### Crystals that contain iron: computed maximum atomic spin moment, formation energy and mean nearest-neighbour distance

Listed here are the maximum atomic spin moment, formation energy and mean nearest-neighbour distance of 13 crystals that contain iron. All values were obtained from rev-vdW-DF2 calculations run in VASP.

| crystal | max. spin moment of an atom (μB) | formation energy (eV/atom) | mean nearest-neighbour distance (Å) |
|---|---|---|---|
| FeBPN (P-6m2) | 1.175 | 0.195 | 1.820 |
| Fe3Cu3Se5S (P3m1) | 3.005 | −0.092 | 2.333 |
| Fe2AsCl (P4mm) | 2.291 | −0.111 | 2.423 |
| NbFeTe2S2 (P-6m2) | 1.576 | −0.329 | 2.559 |
| FeI2 (P-3m1) | 3.360 | −0.363 | 2.803 |
| FeCuI4 (Cm) | 3.353 | −0.366 | 2.721 |
| FeCuSO (P4/nmm) | 3.351 | −0.513 | 2.156 |
| NbFeSe4 (P2/m) | 0.843 | −0.530 | 2.460 |
| Ga2FeS4 (P-3m1) | 3.237 | −0.625 | 2.287 |
| FeBr2 (P-3m1) | 3.452 | −0.637 | 2.602 |
| FeNiCl4 (C2/m) | 3.543 | −0.792 | 2.407 |
| FeCl2 (P-3m1) | 3.498 | −0.843 | 2.449 |
| CrFeCl4 (Cm) | 3.592 | −0.920 | 2.417 |

- A larger maximum atomic spin moment mostly goes together with a lower formation energy in this table.
- A counterexample is given by Fe3Cu3Se5S and NbFeSe4. Although Fe3Cu3Se5S has the larger maximum atomic spin moment (3.005 μB against 0.843 μB), a higher formation energy is obtained for it (−0.092 eV/atom against −0.530 eV/atom).
- A further exception is found for FeI2 and Ga2FeS4: FeI2 has the larger maximum atomic spin moment of the two (3.360 μB against 3.237 μB), yet its formation energy is higher (−0.363 eV/atom against −0.625 eV/atom).
- Of all entries, CrFeCl4 has the largest maximum atomic spin moment, at 3.592 μB, while NbFeSe4 has the smallest maximum atomic spin moment, at 0.843 μB.